### Computed band gap, shear modulus and elastic constant C44, crystals of space group P-6m2 that contain nitrogen

Calculations with LDA in CP2K gave the band gap, shear modulus and elastic constant C44 shown below for 8 crystals of space group P-6m2 that contain nitrogen.

```
crystal   band gap (eV)  shear modulus (GPa)  C44 (GPa)
ZrMoN2              0.0                  143     147.95
YAlN2               0.6                   58     124.90
GaN                 1.4                   47      17.76
AlB3P2N2            0.6                   39      10.40
GaB3P2N2            0.6                   32       9.20
AlBSbN              0.0                   36       6.36
BN                  4.2                   97       5.81
B4PN3               0.3                   66       5.54
```

For these crystals, the elastic constant C44 is not a useful indicator of the band gap.